The values in the table come from PBE+D3(BJ) calculations in CP2K 2026.2 and give the maximum zone-centre phonon frequency without LO shift, effective electron mass and volume per atom of 7 crystals that contain lead.

\begin{tabular}{lrrr}
\hline
crystal & max. phonon at Γ, no LO shift (cm⁻¹) & electron mass (mₑ) & volume per atom (Å³) \\
\hline
ZnPbO2 (P4/nmm) & 518 & 0.2 & 18.12 \\
Cs2Pb2I3Cl3 (P-4m2) & 210 & 0.4 & 44.32 \\
HgPbTeSe (R3m) & 152 & 0.1 & 38.20 \\
Ag2SnPbSe4 (I-4) & 210 & 0.4 & 30.60 \\
PbO (P4/nmm) & 429 & 0.3 & 20.94 \\
SnPbI4 (P2/m) & 133 & 0.3 & 41.91 \\
Cd2PbSe3 (I-4m2) & 178 & 0.2 & 32.51 \\
\hline
\end{tabular}

The maximum zone-centre phonon frequency without LO shift ranges from 133 cm⁻¹ for SnPbI4 to 518 cm⁻¹ for ZnPbO2. The table shows a general tendency for the maximum zone-centre phonon frequency without LO shift to decrease as the volume per atom increases, although not in every case. Cs2Pb2I3Cl3 and HgPbTeSe go against this tendency: Cs2Pb2I3Cl3 has the larger volume per atom (44.32 Å³ against 38.20 Å³), yet its maximum zone-centre phonon frequency without LO shift is higher (210 cm⁻¹ against 152 cm⁻¹).